**Mean nearest-neighbour distance and surface energy of films with (110) faces that contain niobium, computed values**

All mean nearest-neighbour distance and surface energy values for the 7 films with (110) faces that contain niobium below were calculated in SevenNet at the SevenNet-l3i5 level.

| crystal | crystal structure | film | mean nearest-neighbour distance (Å) | surface energy (J/m²) |
|---|---|---|---|---|
| TaNb(110) | CsCl type | 13.9 Å | 2.7977 | 1.923 |
| Nb(110) | bcc | 13.9 Å | 2.7955 | 1.984 |
| NbWGe4(110) | C2/m | 12.4 Å | 2.6389 | 1.038 |
| NbAlRu2(110) | Heusler | 8.7 Å | 2.6092 | 2.251 |
| Ta2NbRu3(110) | P4/mmm | 4.3 Å | 2.5135 | 1.754 |
| NbC(110) | zinc blende | 8.6 Å | 2.0593 | 1.657 |
| Nb2Cr2CN(110) | P4mm | 8.6 Å | 2.0269 | 1.964 |

Of all the crystals in the table, TaNb(110) shows the largest mean nearest-neighbour distance (2.7977 Å) and Nb2Cr2CN(110) the smallest (2.0269 Å). The mean nearest-neighbour distance and the surface energy show no clear relation to each other in this table.